Here are 6 crystals of space group I-42d with their density and volume per atom. None of these numbers were measured. They come from HSE06 calculations run in the unnamed code. Unlike the other values, the mean atomic mass is fixed by the formula alone.

\begin{tabular}{lrrr}
\hline
crystal & density (g/cm³) & mean atomic mass (u) & volume per atom (Å³) \\
\hline
SiO2 & 2.2 & 20 & 15.0 \\
SiS2 & 2.3 & 31 & 22.3 \\
GaBAs2 & 5.4 & 58 & 17.7 \\
GeSe2 & 4.5 & 77 & 28.1 \\
CdGeAs2 & 5.5 & 84 & 25.3 \\
AgRuSe2 & 6.5 & 92 & 23.5 \\
\hline
\end{tabular}

As a rule, the mean atomic mass goes up with the volume per atom. It is a tendency, not a law. The tendency does not hold for GeSe2 and AgRuSe2. With 28.1 Å³ against 23.5 Å³, GeSe2 has the larger volume per atom, but with 77 u against 92 u, its mean atomic mass is lower.